Calculated lattice parameter c and mean nearest-neighbour distance for crystals of the WC type

For 8 crystals of the WC type, we calculated the lattice parameter c and mean nearest-neighbour distance with revPBE, using SIESTA 5.4.2. The results are collected in the following table.

| crystal | c (Å) | mean nearest-neighbour distance (Å) |
|---|---|---|
| TaP | 3.34 | 2.5488 |
| NbP | 3.35 | 2.5574 |
| TaC | 2.88 | 2.2817 |
| ZnCd | 4.89 | 3.0041 |
| WP | 3.22 | 2.4785 |
| NbN | 2.90 | 2.2458 |
| MoGe | 3.67 | 2.6103 |
| MoC | 2.83 | 2.2047 |

Of all crystals here, MoC comes out with the smallest mean nearest-neighbour distance, 2.2047 Å. At the other end is ZnCd, with 3.0041 Å. In most cases, the crystal with the larger lattice parameter c also has the larger mean nearest-neighbour distance. This does not hold for NbN and TaC. The lattice parameter c of NbN is larger (2.90 Å against 2.88 Å), but its mean nearest-neighbour distance of 2.2458 Å is smaller than the 2.2817 Å of TaC.